**Crystals of three elements, with effective electron mass and band gap**

Given below are effective electron mass and band gap of 9 crystals of three elements, as calculated with rev-vdW-DF2 using CP2K 2026.2. Structures were relaxed beforehand with r2SCAN, not with the method used here. Mean atomic masses are taken from the formulas, not from the calculations.

| crystal | structure | electron mass (mₑ) | band gap (eV) | mean atomic mass (u) |
|---|---|---|---|---|
| BaHfS3 | Pnma | 0.284 | 1.25 | 82.40 |
| Tl2SiF6 | Fm-3m | 0.539 | 4.78 | 61.20 |
| K2SiF6 | Fm-3m | 0.563 | 7.52 | 24.47 |
| NaTaN2 | R-3m | 0.636 | 1.43 | 57.99 |
| Lu2H2C | I-4m2 | 1.648 | 0.53 | 72.79 |
| Al5BN6 | P3m1 | 0.369 | 4.23 | 19.15 |
| Si2SnO6 | C222 | 0.594 | 3.40 | 30.10 |
| HfSi3O8 | P2/m | 0.791 | 1.80 | 32.56 |
| Al7As6P | R3m | 0.318 | 1.44 | 47.81 |

Where the band gap is larger, the mean atomic mass is usually lower. Against this trend, the mean atomic mass of Tl2SiF6 (61.20 u) is higher than that of HfSi3O8 (32.56 u), even though the band gap of Tl2SiF6 (4.78 eV) is larger than that of HfSi3O8 (1.80 eV). K2SiF6 has the largest band gap in the table, at 7.52 eV. Lu2H2C has the smallest, at 0.53 eV. Averaged over the 4 crystals that contain silicon, the band gap is 4.38 eV. Over the remaining crystals it is 1.78 eV.